**Results for point defects in crystals that contain iodine: gap between filled and empty levels and defect formation energy**

Below are 15 point defects in crystals that contain iodine with their gap between filled and empty levels and defect formation energy. The values come from calculations with PBE+D3(BJ), run in GPAW 26.7.0.

| crystal | crystal structure | defect | gap between filled and empty levels (eV) | defect formation energy (eV) |
|---|---|---|---|---|
| CdPbI4 | P3m1 | Cd-on-Pb antisite, cell of 24 atoms | 1.932 | 0.231 |
| SnPb2I4Br2 | P3m1 | I-on-Br antisite (next to 3 Sn), cell of 36 atoms | 2.007 | 0.263 |
| Sn2I3Br | P3m1 | I-on-Br antisite, cell of 24 atoms | 1.659 | 0.270 |
| SbSeI | Pnma | I-on-Se antisite, cell of 36 atoms | 0.000 | 0.741 |
| Sb2SeSI2 | Pmn2_1 | S interstitial, cell of 25 atoms | 1.013 | 1.116 |
| PbI2 | P6_3mc | I vacancy (site 1 of 4), cell of 35 atoms | 0.057 | 1.337 |
| BiSeI | Pnma | Se interstitial, cell of 25 atoms | 0.881 | 1.481 |
| NbSbI4Cl4 | Imm2 | Nb-on-I antisite (1-fold site), cell of 30 atoms | 0.213 | 1.554 |
| Sb4S4I3Br | Pm | S vacancy (site 3 of 4), cell of 23 atoms | 1.427 | 1.675 |
| TiIN | Pmmn | N vacancy, cell of 23 atoms | 0.000 | 2.267 |
| MgHgI4 | P2_1/m | I vacancy (site 3 of 4), cell of 23 atoms | 0.000 | 2.514 |
| BiSI | Pnma | I-on-Bi antisite, cell of 24 atoms | 0.949 | 2.546 |
| Sb4Se3SI4 | Pm | Sb vacancy (site 2 of 4), cell of 23 atoms | 0.000 | 2.620 |
| MgPb3I8 | P2/m | Pb vacancy (site 2 of 2), cell of 23 atoms | 0.000 | 3.337 |
| MgI2 | CdI2 type | Mg-on-I antisite, cell of 27 atoms | 0.000 | 8.595 |

Crystals that contain bromine, 3 of them, have a mean gap between filled and empty levels of 1.698 eV. The remaining ones have a mean of 0.420 eV. Where the gap between filled and empty levels is larger, the defect formation energy is mostly lower. An exception is the I-on-Bi antisite in BiSI. It has a larger gap between filled and empty levels than the I-on-Se antisite in SbSeI (0.949 eV and 0.000 eV), yet a higher defect formation energy (2.546 eV and 0.741 eV). The defects carry no charge. Atoms are exchanged with the pure elements in the energies given.